We look at 10 crystals of three elements in this table. The columns hold the effective electron mass, formation energy and band gap. Every value was calculated with VASP using r2SCAN.

```
crystal   structure  electron mass (mₑ)  formation energy (eV/atom)  band gap (eV)
ScAgF4         R-3m               0.639                       −3.19          2.858
Ca3ZnO4        R-3m               0.488                       −2.79          3.803
Pb2SO5         C2/m               0.591                       −1.57          3.582
YTlSe2       I4/mcm               0.381                       −1.37          1.700
Ag3PO3          R3c               0.471                       −0.98          1.333
HfTi3Se8      P-43m               0.259                       −0.95          0.307
CdZnS2         Ima2               0.173                       −0.86          1.902
Zn2HgS3         R3m               0.144                       −0.68          1.114
Zn2HgS3        P3m1               0.152                       −0.68          0.748
Ga3In2N5        R3m               0.086                       −0.37          0.514
```

Start with the extremes. Ca3ZnO4 has the largest band gap in the table, at 3.803 eV. HfTi3Se8 has the smallest, at 0.307 eV. A rough rule holds in this set. A higher formation energy tends to come with a smaller band gap. Treat it as a tendency only. Not every pair follows the trend. For Zn2HgS3 (R3m) the formation energy is −0.68 eV/atom and the band gap is 1.114 eV. For HfTi3Se8 they are −0.95 eV/atom and 0.307 eV. So Zn2HgS3 (R3m) has the higher formation energy, but its band gap is larger.